Values of density of states near the Fermi level and degree of spin polarisation near the Fermi level for crystals of space group P3m1

Below are 17 crystals of space group P3m1 with their density of states near the Fermi level and degree of spin polarisation near the Fermi level. The values come from calculations with LAK, run in VASP. The geometries come from an earlier relaxation with PBEsol. The mean atomic mass comes from the chemical formula, not from the calculations.

| crystal | mean atomic mass (u) | DOS within 0.2 eV of the Fermi level (states/eV per atom) | degree of spin polarisation (%) |
|---|---|---|---|
| ZrHfVSe6 | 88 | 0.29 | 3.88 |
| Al4CoCu3 | 45 | 0.35 | 15.22 |
| AlCoRh | 63 | 0.50 | 15.53 |
| Co2Ni2SiGe | 56 | 0.45 | 26.24 |
| Co2NiRu | 69 | 0.88 | 30.21 |
| MnCoRu2Ge2 | 77 | 0.40 | 34.43 |
| CrCdTeS | 81 | 0.38 | 38.93 |
| VGeSnC | 64 | 0.43 | 48.47 |
| CoCuAg | 77 | 0.52 | 50.03 |
| FeCo2Ni | 58 | 0.48 | 54.61 |
| CoCuPt | 106 | 0.67 | 54.89 |
| EuSiCO | 52 | 0.79 | 68.54 |
| EuZn2BiP | 105 | 0.15 | 74.34 |
| MnCrTeS | 67 | 0.41 | 90.01 |
| EuZn2SbP | 87 | 0.19 | 92.37 |
| EuZn2AsP | 78 | 0.34 | 99.53 |
| LaTiO3 | 47 | 0.39 | 100.00 |

LaTiO3 has the highest degree of spin polarisation near the Fermi level in the table, 100.00 %. ZrHfVSe6 has the lowest degree of spin polarisation near the Fermi level, 3.88 %. The density of states near the Fermi level and the degree of spin polarisation near the Fermi level show no clear relation here.

Going down the group in EuZn2AsP 99.53 %, EuZn2SbP 92.37 %, EuZn2BiP 74.34 %, the degree of spin polarisation near the Fermi level falls at each step. Crystals that contain phosphorus, 3 of them, have a mean degree of spin polarisation near the Fermi level of 88.75 %. The remaining ones have a mean of 45.07 %.